Calculated change in volume per atom and distance to the site's neighbours for point defects in crystals that contain tungsten

Below are change in volume per atom and distance to the site's neighbours of 18 point defects in crystals that contain tungsten. All values were calculated with PET-OMAD-S in UPET.

| crystal | crystal structure | defect | change in volume (%) | mean distance to neighbours (Å) |
|---|---|---|---|---|
| Ti2TaWN4 | P3m1 | C-doped, cell of 32 atoms | 0.30 | 2.169 |
| W7Mo | P-4m2 | 7.14% Zr | 1.63 | 2.959 |
| Ti4WC5 | R-3m | 6.67% N | -0.06 | 2.222 |
| NbAl6W | P4/mmm | 2.08% Zn | 0.03 | 2.790 |
| WMoC2 | P-3m1 | 25% In | 3.50 | 2.310 |
| WC | Immm | Cl-doped, −1.5% biaxial strain in the (110) plane, cell of 32 atoms | 3.36 | 2.468 |
| Nb2WSi3C6 | P3m1 | Ge-doped, cell of 48 atoms | 3.13 | 2.212 |
| TiWCS | P-6m2 | Br-doped, cell of 32 atoms | 1.88 | 2.741 |
| ZrW2 | cubic Laves | V-doped, cell of 24 atoms | -0.73 | 2.648 |
| TaWMoP3 | Cm | 11.1% C | -2.95 | 2.334 |
| Ti3WC2 | Ima2 | B-doped, cell of 24 atoms | 1.00 | 2.145 |
| BaWO4 | I4_1/a | 6.25% Se | 5.93 | 2.311 |
| Ta2WMo2 | I4mm | 10% Pb | 1.20 | 2.857 |
| Ta3WN4 | P-6m2 | 6.25% O | 0.40 | 2.251 |
| Al7Pt3WMo | P312 | 11.1% Ga | 0.29 | 2.775 |
| Ir3W | P6_3/mmc | 25% Ta | 0.46 | 2.740 |
| W2B | I4/mcm | Cr-doped, cell of 24 atoms | -1.37 | 2.711 |
| WSi2 | Immm | Zn-doped, −0.5% biaxial strain in the (100) plane, cell of 27 atoms | 0.17 | 2.619 |

Distance to the site's neighbours and change in volume per atom are not clearly related here. WMoC2 with 25% In and TaWMoP3 with 11.1% C have nearly equal distance to the site's neighbours (2.310 Å, 2.334 Å) but clearly different change in volume per atom (3.50 %, -2.95 %).